Each row of the table is one of 10 platinum-doped crystals that contain gold. The columns give the change in volume per atom, distance to the site's neighbours and density of states near the Fermi level. These are results of r2SCAN calculations in the unnamed plane-wave code.

```
crystal,crystal structure,defect,change in volume (%),mean distance to neighbours (Å),DOS within 0.4 eV of the Fermi level (states/eV per atom)
Nb3Au2,I4/mmm,"Pt-doped, cell of 25 atoms",-0.4,3.022,0.650
TiAu,P4/nmm,"Pt-doped, cell of 32 atoms",-0.3,2.974,0.551
Ta3Au,Pm-3n,"Pt-doped, cell of 32 atoms",-0.3,2.890,1.040
TiAu2,I4/mmm,"Pt-doped, cell of 27 atoms",-0.6,2.801,0.548
AuSn,NiAs type,"Pt-doped, cell of 32 atoms",-0.8,2.791,0.324
Cu8Ag3AuSn4,Cm,"Pt-doped, cell of 32 atoms",-0.6,2.785,0.282
CuAu,P4/mmm,"Pt-doped, cell of 32 atoms",-0.5,2.718,0.262
AuSb2,Pa-3,"Pt-doped, cell of 24 atoms",-1.3,2.715,0.395
Cu3Au,Cu3Au type,"Pt-doped, cell of 32 atoms",-0.7,2.614,0.265
CaAl8Au4Si,P4mm,"Pt-doped, cell of 28 atoms",-0.5,2.495,0.276
```

The density of states near the Fermi level ranges from 0.262 states/eV per atom for Pt-doped CuAu to 1.040 states/eV per atom for Pt-doped Ta3Au. Crystals with a larger distance to the site's neighbours mostly have a higher density of states near the Fermi level as well. The tendency does not hold for Pt-doped Cu8Ag3AuSn4 and Pt-doped AuSb2. The distance to the site's neighbours of Pt-doped Cu8Ag3AuSn4 is 2.785 Å, that of Pt-doped AuSb2 is 2.715 Å. The density of states near the Fermi level of Pt-doped Cu8Ag3AuSn4 is 0.282 states/eV per atom, that of Pt-doped AuSb2 is 0.395 states/eV per atom, so it is lower for Pt-doped Cu8Ag3AuSn4. Split the table into two groups. The 3 crystals that contain copper have a mean density of states near the Fermi level of 0.270 states/eV per atom. The rest have a mean of 0.541 states/eV per atom.